Table of crystals of three elements: effective hole mass and band gap

Below, the effective hole mass and band gap of 14 crystals of three elements are shown. These values were obtained from WC calculations in SIESTA 5.4.2. A separate method, PBEsol, was used earlier to relax the structures.

\begin{tabular}{lrrr}
\hline
crystal & structure & hole mass (mₑ) & band gap (eV) \\
\hline
Sr2ZnH6 & I4/mmm & 0.250 & 1.12 \\
GaAlP2 & P-4m2 & 0.284 & 1.37 \\
Ba2ZnH6 & I4/mmm & 0.289 & 1.54 \\
Sc2GaN3 & I4/mmm & 0.336 & 0.33 \\
Sc5InN6 & P2/m & 0.418 & 0.43 \\
ZrPb3O5 & I4/mcm & 0.499 & 1.48 \\
ScAlO3 & R3c & 1.091 & 4.72 \\
YTaO4 & P-4m2 & 1.323 & 2.28 \\
LuNbO4 & P-4m2 & 1.429 & 1.32 \\
YNbO4 & P2/c & 1.701 & 3.33 \\
K5Br2Cl3 & R-3m & 1.874 & 4.75 \\
Sn2Bi2O7 & Fd-3m & 3.085 & 2.69 \\
TaNbO5 & P-1 & 3.972 & 2.70 \\
LuVO4 & I4\_1/amd & 5.834 & 2.87 \\
\hline
\end{tabular}

When the crystals are compared, a larger band gap is usually matched by a larger effective hole mass. One exception is ScAlO3 compared with Sn2Bi2O7: ScAlO3 has the larger band gap of the two (4.72 eV against 2.69 eV), yet its effective hole mass is smaller (1.091 mₑ against 3.085 mₑ).